**Calculated formation energy, mean nearest-neighbour distance and density of crystals of space group P-62m that contain palladium**

I used UPET with PET-OMat-S to calculate the formation energy, mean nearest-neighbour distance and density of 8 crystals of space group P-62m that contain palladium. The table collects the results. The mean atomic mass is listed for reference and follows from the formula alone.

| crystal | formation energy (eV/atom) | mean atomic mass (u) | mean nearest-neighbour distance (Å) | density (g/cm³) |
|---|---|---|---|---|
| Pd6Si2Ge | -0.6161 | 85.26 | 2.4903 | 9.6 |
| GaPd2 | -0.5917 | 94.19 | 2.6173 | 10.4 |
| CeCdPd | -0.5770 | 119.65 | 2.9287 | 8.6 |
| NiPdP | -0.4812 | 65.36 | 2.3360 | 8.6 |
| PdRuSi | -0.4227 | 78.52 | 2.4234 | 9.2 |
| Mn3Pd3AsP2 | -0.3358 | 68.99 | 2.4561 | 7.7 |
| Co2NiPdAs2 | -0.1007 | 72.14 | 2.3832 | 9.1 |
| Mn2NiPdSb2 | -0.0636 | 86.42 | 2.6274 | 8.2 |

The formation energy and the density tend to move in opposite directions, with some exceptions. I note PdRuSi and CeCdPd as one departure from the rule. The formation energy of PdRuSi (-0.4227 eV/atom) is higher than that of CeCdPd (-0.5770 eV/atom), and still its density, 9.2 g/cm³, is higher than 8.6 g/cm³. No crystal here has a density above that of GaPd2 (10.4 g/cm³) or below that of Mn3Pd3AsP2 (7.7 g/cm³).